### Crystals that contain platinum compared by net spin moment per atom and volume per atom

For 19 crystals that contain platinum, the net spin moment per atom and volume per atom below were calculated with PBE in VASP 6.6.1. Mean atomic masses are taken from the formula and were not calculated.

| crystal | net moment per atom (μB) | volume per atom (Å³) | mean atomic mass (u) |
|---|---|---|---|
| GaFe6Pt (P4/mmm) | 1.834 | 12.49 | 75 |
| Fe6PtGe (P4/mmm) | 1.823 | 12.46 | 75 |
| DyPtBi (half-Heusler) | 1.606 | 25.96 | 189 |
| LaCo9Pt2 (P4/mbm) | 1.253 | 13.46 | 88 |
| Fe2Ni3Pt2 (I4/mmm) | 1.148 | 12.73 | 97 |
| MnFePt6 (P4/mmm) | 1.105 | 15.05 | 160 |
| Fe3NiAg2Pt6 (C2/m) | 1.051 | 14.87 | 134 |
| Co3Pd2Pt2 (I4/mmm) | 0.922 | 13.61 | 111 |
| FePtSb (P-62m) | 0.871 | 17.07 | 124 |
| Fe2PtBC (Cmcm) | 0.491 | 9.87 | 66 |
| Ni3PdPt4 (P4mm) | 0.445 | 13.93 | 133 |
| BaCoPtSn2 (P4/nmm) | 0.135 | 23.63 | 126 |
| NiPt2RuSi4 (Pm) | 0.031 | 14.22 | 83 |
| K4Mn2Pt7 (C2/m) | 0.000 | 21.93 | 126 |
| Cr2PtP (C2) | 0.000 | 13.12 | 83 |
| MnFePt (Fmm2) | 0.000 | 13.04 | 102 |
| NiPtC (Fdd2) | 0.000 | 11.42 | 89 |
| Cr4PtPC2 (Ibam) | 0.000 | 10.50 | 57 |
| Sc5Al7Co3Pt6 (P-6) | 0.000 | 16.44 | 84 |

For FePtSb and BaCoPtSn2, the mean atomic mass is close (124 u, 126 u), while the net spin moment per atom is not (0.871 μB, 0.135 μB). Across these entries, mean atomic mass and net spin moment per atom vary without a clear connection. The net spin moment per atom averages 1.040 μB over the 8 crystals that contain iron and 0.399 μB over all others.